## Crystals of space group C2/m compared by effective electron mass and band gap

For 9 crystals of space group C2/m we tabulate the effective electron mass and band gap. These are computed results, obtained with r2SCAN using VASP 6.6.1. We take the structures as relaxed with PBE+D3(BJ), a separate method from the one behind the tabulated values. We include the mean atomic mass for comparison, but it is derived from the formula rather than from the calculations.

| crystal | mean atomic mass (u) | electron mass (mₑ) | band gap (eV) |
|---|---|---|---|
| SbSeS | 77.60 | 0.261 | 0.85 |
| MgCdCl4 | 46.42 | 0.471 | 4.60 |
| CaCdBr4 | 78.68 | 0.391 | 3.64 |
| CaCdCl4 | 49.05 | 0.493 | 4.43 |
| InAgCl4 | 60.75 | 0.496 | 2.23 |
| GaIn2Se3 | 89.38 | 0.202 | 1.15 |
| AlCl3 | 33.33 | 1.002 | 5.82 |
| CaCdI4 | 110.01 | 0.597 | 2.74 |
| HgBiO2 | 110.39 | 0.293 | 1.35 |

The effective electron mass and the band gap tend to rise together: a larger effective electron mass mostly goes with a larger band gap. Compare CaCdI4 with MgCdCl4. The effective electron mass is 0.597 mₑ for CaCdI4 and 0.471 mₑ for MgCdCl4, so CaCdI4 has the larger effective electron mass, but its band gap is smaller: 2.74 eV against 4.60 eV. The tendency fails too for InAgCl4 relative to CaCdBr4. The effective electron mass of InAgCl4 is larger (0.496 mₑ and 0.391 mₑ respectively), but its band gap is smaller (2.23 eV and 3.64 eV respectively).